Log entry: formation energies of crystals that contain silicon

The numbers in this table are calculated, not measured: formation energies for 8 crystals that contain silicon, from rVV10 runs in VASP 6.6.1. The mean atomic mass is not a calculated result. It follows directly from the formula.

\begin{tabular}{lrrr}
\hline
crystal & structure & formation energy (eV/atom) & mean atomic mass (u) \\
\hline
Si2C3 & R-3m & 0.50 & 18.44 \\
Zr2Si4C5 & R-3m & -0.16 & 32.26 \\
Nb2Si4C5 & R-3m & -0.02 & 32.56 \\
Hf2Si4C5 & R-3m & -0.17 & 48.12 \\
Si4Se7S & P3m1 & -0.26 & 58.10 \\
HfSiSnC & P3m1 & 0.39 & 84.32 \\
TaSiSnC & P3m1 & 0.58 & 84.94 \\
PtSiSnC & P3m1 & 0.17 & 88.47 \\
\hline
\end{tabular}

Of all crystals in the table, TaSiSnC has the highest formation energy (0.58 eV/atom) and Si4Se7S the lowest formation energy (-0.26 eV/atom). We see no clear connection between mean atomic mass and formation energy for these crystals. On average, the formation energy is 0.38 eV/atom for the 3 crystals that contain tin and -0.02 eV/atom for the others.